### Computed change in volume per atom, substitution energy and distance to the site's neighbours across molybdenum-doped crystals that contain carbon

Here we collect 18 molybdenum-doped crystals that contain carbon and their change in volume per atom, substitution energy and distance to the site's neighbours. Every value was calculated with PET-OMAD-S, using UPET 0.3.1.

| crystal | crystal structure | defect | change in volume (%) | substitution energy (eV) | mean distance to neighbours (Å) |
|---|---|---|---|---|---|
| TaNb3C4 | Pmm2 | Mo-doped, cell of 32 atoms | −0.5 | 1.183 | 2.228 |
| HfTaNbC3 | I4mm | Mo-doped, cell of 30 atoms | −0.5 | 1.572 | 2.249 |
| TiWCS | P-6m2 | Mo-doped, cell of 32 atoms | −0.1 | −0.551 | 2.132 |
| TaVC | P-3m1 | Mo-doped, cell of 24 atoms | 0.8 | 0.309 | 2.104 |
| Zr2NbC2N | P-3m1 | Mo-doped, cell of 24 atoms | −0.7 | 1.395 | 2.250 |
| Ta2C | CdI2 type | Mo-doped, cell of 27 atoms | −0.6 | 0.677 | 2.152 |
| Nb2PC | P6_3/mmc | Mo-doped, cell of 32 atoms | −0.5 | 1.141 | 2.182 |
| HfTiCN | I-4m2 | Mo-doped, cell of 32 atoms | 0.0 | 2.416 | 2.253 |
| HfNbC2 | R-3m | Mo-doped, cell of 28 atoms | −0.6 | 1.467 | 2.238 |
| Ta5NbC6 | P2/m | Mo-doped, cell of 24 atoms | −0.5 | 1.596 | 2.229 |
| Ta2Nb4C3 | Cm | Mo-doped, cell of 27 atoms | −0.7 | 0.521 | 2.151 |
| Hf2TiC3 | Cmmm | Mo-doped, cell of 24 atoms | −0.4 | 1.270 | 2.248 |
| ZrHfC2 | R-3m | Mo-doped, +1% biaxial strain in the (0001) plane, cell of 32 atoms | −0.9 | 1.776 | 2.281 |
| Ti4CN | Cmmm | Mo-doped, cell of 24 atoms | −0.2 | 0.606 | 2.092 |
| Zr3NbC2N2 | R-3m | Mo-doped, cell of 32 atoms | −0.5 | 1.456 | 2.245 |
| ZrTa4C5 | R-3m | Mo-doped, cell of 40 atoms | −1.0 | 2.479 | 2.260 |
| NbWCN | P3m1 | Mo-doped, cell of 36 atoms | −0.1 | −0.228 | 2.164 |
| Ti2GeC | P6_3/mmc | Mo-doped, cell of 32 atoms | −0.2 | 1.093 | 2.112 |

The distance to the site's neighbours ranges from 2.092 Å for Mo-doped Ti4CN up to 2.281 Å for Mo-doped ZrHfC2. On the whole, the substitution energy and the distance to the site's neighbours go up together: a higher substitution energy tends to come with a larger distance to the site's neighbours. The trend breaks for Mo-doped Ta5NbC6 and Mo-doped Zr2NbC2N. Mo-doped Ta5NbC6 has a substitution energy of 1.596 eV and Mo-doped Zr2NbC2N one of 1.395 eV, yet the distance to the site's neighbours is 2.229 Å for Mo-doped Ta5NbC6 and 2.250 Å for Mo-doped Zr2NbC2N, so smaller for Mo-doped Ta5NbC6. Crystals that contain zirconium (4 of them) have a mean distance to the site's neighbours of 2.259 Å, compared with 2.181 Å for the others. The defects are neutral, and their energies are for atoms exchanged with the pure elements.